For this screening we calculated the density and bulk modulus of 10 crystals of space group Pnnm using PET-OMAD-S as implemented in UPET 0.3.1, and the results are collected in the table.

```
crystal  density (g/cm³)  bulk modulus (GPa)
SrCl2                2.7                  29
CaF2                 2.8                  67
CaBr2                3.5                  20
InSe                 6.3                  30
RuP2                 6.3                 182
FeSe2                7.4                 127
RuAs2                8.4                 149
RuSb2                9.1                 116
OsS2                 9.2                 170
OsAs2               11.1                 161
```

Among these crystals, OsAs2 has the highest density, at 11.1 g/cm³, while SrCl2 has the lowest density, at 2.7 g/cm³. The density and the bulk modulus follow each other fairly well. A higher density usually means a higher bulk modulus. Compare RuSb2 with RuP2: the density is higher for RuSb2 (9.1 g/cm³ against 6.3 g/cm³), while the bulk modulus is lower (116 GPa against 182 GPa). In the series RuP2 6.3 g/cm³, RuAs2 8.4 g/cm³, RuSb2 9.1 g/cm³, only one element changes, moving down its group, and the density rises at every step.